Films with (010) faces: band gap, ionisation energy and electron affinity

The table lists the band gap, ionisation energy and electron affinity of 11 films with (010) faces. All values were calculated with HSE06@PBE in GPAW. The crystal structures were relaxed beforehand with r2SCAN.

\begin{tabular}{lrrrrr}
\hline
crystal & crystal structure & film & band gap (eV) & ionisation energy (eV) & electron affinity (eV) \\
\hline
Na5LiC6(010) & Imm2 & 6.1 Å & 4.6 & 5.583 & 1.0 \\
Zn5HgTe6(010) & Cm & 6.5 Å & 2.2 & 5.621 & 3.4 \\
AlGa3P2N2(010) & Cm & 5.3 Å & 1.9 & 6.052 & 4.1 \\
InAgS2(010) & Pna2\_1 & 12.3 Å & 2.1 & 6.587 & 4.5 \\
Al2GaAs2P(010) & Imm2 & 17.8 Å & 1.7 & 5.660 & 4.0 \\
NaHO(010) & P2\_1/m & 10.1 Å & 4.3 & 5.639 & 1.3 \\
Si2SnN4(010) & P2\_1/m & 6.1 Å & 1.8 & 6.702 & 4.9 \\
BiSI(010) & Pnma & 8.3 Å & 2.9 & 6.637 & 3.7 \\
ZnCdTe2(010) & Cm & 4.4 Å & 2.9 & 5.847 & 3.0 \\
Mg2Zn4Te3S3(010) & Cm & 12.4 Å & 2.6 & 5.953 & 3.4 \\
LaLuO3(010) & P2\_1/m & 5.6 Å & 3.9 & 5.109 & 1.2 \\
\hline
\end{tabular}

In this table, the electron affinity mostly falls as the band gap rises. A few crystals may depart from this. InAgS2(010) and Al2GaAs2P(010) run against this trend. InAgS2(010) has the larger band gap (2.1 eV against 1.7 eV). Yet its electron affinity is larger, at 4.5 eV against 4.0 eV. Of all crystals listed, Na5LiC6(010) has the largest band gap (4.6 eV). Al2GaAs2P(010) has the smallest band gap (1.7 eV).